**Calculated effective hole mass and band gap of crystals of space group R3m that contain sulfur**

For 6 crystals of space group R3m that contain sulfur, we calculated the effective hole mass and band gap with LDA (VWN), using FLEUR MaX-R8.1, and collect the results in the following table. We did not relax the structures again. They had already been relaxed with PBE+D3(BJ). The column with the mean atomic mass contains no calculated values. These follow from the formula of each crystal.

```
crystal    hole mass (mₑ)  band gap (eV)  mean atomic mass (u)
Sb2Te2S               0.2          0.441                 106.2
GaInS2                0.2          0.701                  62.2
CdSnS2                0.4          0.564                  73.8
WS2                   0.6          0.826                  82.7
MoS2                  0.7          0.681                  53.4
Mo2TeSe2S             0.9          0.301                  84.9
```

Knowing the band gap of a crystal in this set tells one little about its effective hole mass.